## Computed minimum direct gaps of crystals that contain selenium

For 14 crystals that contain selenium I ran PBEsol+D3 calculations in PySCF 2.15.1. The table gives the resulting minimum direct gaps. All structures had been relaxed with PBE+D3(BJ) first. The mean atomic mass follows from the formula alone.

| crystal | minimum direct gap (eV) | mean atomic mass (u) |
|---|---|---|
| Al2TeSe (P-6m2) | 1.07 | 65.1 |
| BiSb3Te3Se3 (Cm) | 0.18 | 119.4 |
| Bi3Te2Se (P3m1) | 0.26 | 160.2 |
| Al4Se3S (P3m1) | 2.03 | 47.1 |
| Al2SeS (R3m) | 2.29 | 41.2 |
| InSe (R3m) | 0.19 | 96.9 |
| As2Se3 (P2_1/c) | 0.96 | 77.4 |
| In4Se3S (Cm) | 0.24 | 91.0 |
| As2Se3 (C2/m) | 0.54 | 77.4 |
| Ga4Se3S (P3m1) | 0.72 | 68.5 |
| In2SeS (P2_1/m) | 1.08 | 85.2 |
| In3Se2S (Cm) | 0.33 | 89.1 |
| BiSb3Te2Se4 (Pm) | 0.20 | 114.5 |
| In4Se3S (P3m1) | 0.28 | 91.0 |

Of all entries, Al2SeS has the largest minimum direct gap (2.29 eV) and BiSb3Te3Se3 the smallest (0.18 eV). Crystals with a higher mean atomic mass mostly have a smaller minimum direct gap. Compare Bi3Te2Se and InSe. The mean atomic mass of Bi3Te2Se is higher (160.2 u against 96.9 u), but its minimum direct gap, 0.26 eV, is larger than that of InSe, 0.19 eV. The 3 crystals that contain aluminium have a mean minimum direct gap of 1.80 eV. The others average 0.45 eV.